Listed here are 6 crystals of the Cu3Au type that contain zinc together with their Young's modulus, density and Debye temperature, which were obtained from SevenNet-0 calculations in SevenNet.

| crystal | Young's modulus (GPa) | density (g/cm³) | elastic Debye temperature (K) |
|---|---|---|---|
| VZn3 | 104 | 7.28 | 319.2 |
| ZrZn3 | 100 | 7.08 | 299.8 |
| NbZn3 | 93 | 7.80 | 279.9 |
| TiZn3 | 66 | 6.69 | 255.2 |
| Zn3W | 99 | 10.89 | 250.0 |
| MnZn3 | 52 | 7.55 | 221.2 |

In most cases, a higher Debye temperature goes together with a higher Young's modulus. Compared with Zn3W, NbZn3 has a higher Debye temperature (279.9 K vs. 250.0 K) and still a lower Young's modulus (93 GPa vs. 99 GPa), contrary to the trend. The lowest Young's modulus is found for MnZn3 (52 GPa), the highest Young's modulus for VZn3 (104 GPa).